Nitrogen interstitials and their maximum gap near the Fermi level, maximum atomic spin moment and defect formation energy

For each of 13 nitrogen interstitials, the maximum gap near the Fermi level, maximum atomic spin moment and defect formation energy were calculated using r2SCAN as implemented in VASP, and the results are collected in the following table.

| crystal | crystal structure | defect | max. gap near the Fermi level (eV) | max. spin moment of an atom (μB) | defect formation energy (eV) |
|---|---|---|---|---|---|
| YGa2N3 | P3m1 | N interstitial, cell of 25 atoms | 0.5 | 0.430 | 2.10 |
| NaH2N | Fddd | N interstitial, cell of 33 atoms | 1.9 | 0.350 | 1.56 |
| ScAl2GaN4 | Pm | N interstitial, cell of 33 atoms | 1.7 | 0.297 | 3.01 |
| Sc3AlIn2N6 | P31m | N interstitial, cell of 37 atoms | 0.7 | 0.320 | 3.36 |
| NaNO3 | R-3c | N interstitial, cell of 31 atoms | 1.4 | 0.303 | 2.40 |
| Ga3InN4 | P6_3mc | N interstitial, cell of 49 atoms | 0.6 | 0.349 | 3.73 |
| Sc2GaIn2N5 | Cm | N interstitial, cell of 31 atoms | 0.8 | 0.282 | 2.93 |
| Na3BN2 | P2_1/c | N interstitial, cell of 25 atoms | 1.3 | 0.366 | 2.40 |
| Ti5SiN8 | I-4 | N interstitial, cell of 29 atoms | 0.4 | 0.236 | 1.93 |
| ScGaN2 | P3m1 | N interstitial, cell of 37 atoms | 0.9 | 0.423 | 2.43 |
| InGaZnO4 | R3m | N interstitial, cell of 29 atoms | 0.5 | 0.540 | 4.84 |
| SiGe5N8 | I-4 | N interstitial, cell of 29 atoms | 0.9 | 0.351 | 4.15 |
| Ge2SiN4 | I-42d | N interstitial, cell of 29 atoms | 0.8 | 0.354 | 4.49 |

The data do not reveal any clear connection between the defect formation energy and the maximum gap near the Fermi level. The N interstitial in NaH2N shows the largest maximum gap near the Fermi level of all entries, 1.9 eV. At the other end of the range lies the N interstitial in Ti5SiN8, with 0.4 eV. The mean maximum gap near the Fermi level is 1.5 eV for the 3 crystals that contain sodium and 0.8 eV for those that do not.

The defects considered are neutral. Defect energies are given with respect to the pure elements as the reservoirs for added or removed atoms.